Crystals of space group C2/m: density and volume per atom

The following table collects density and volume per atom for 13 crystals of space group C2/m. These are calculated values, obtained with PBE+D3 using CP2K.

| crystal | density (g/cm³) | volume per atom (Å³) |
|---|---|---|
| La2LuAlO6 | 7.431 | 12.87 |
| Bi4TeS5 | 6.767 | 27.58 |
| La5AsN4 | 6.590 | 20.80 |
| La5SbN4 | 6.480 | 22.35 |
| Se | 5.794 | 22.63 |
| Hg3Bi2S2Cl8 | 5.515 | 27.45 |
| Cd3Bi2S2Cl8 | 4.552 | 26.82 |
| Sb2S3 | 4.457 | 25.31 |
| Zn3Bi2S2Cl8 | 4.359 | 24.43 |
| GeSnF8 | 4.298 | 13.27 |
| MgCdCl4 | 3.208 | 24.03 |
| MgZnCl4 | 2.907 | 22.04 |
| CaMgCl4 | 2.259 | 25.26 |

Of all the crystals listed, Bi4TeS5 has the largest volume per atom, at 27.58 Å³. The smallest volume per atom belongs to La2LuAlO6, at 12.87 Å³. In this table the volume per atom and the density show no clear relation to each other.

A useful relation here is that the density is the mean atomic mass divided by the volume per atom, where mass in u divided by volume in Å³, times 1.6605, gives g/cm³. Although La5SbN4 and MgZnCl4 differ little in volume per atom (22.35 Å³ against 22.04 Å³), their densities are clearly apart: 6.480 g/cm³ against 2.907 g/cm³.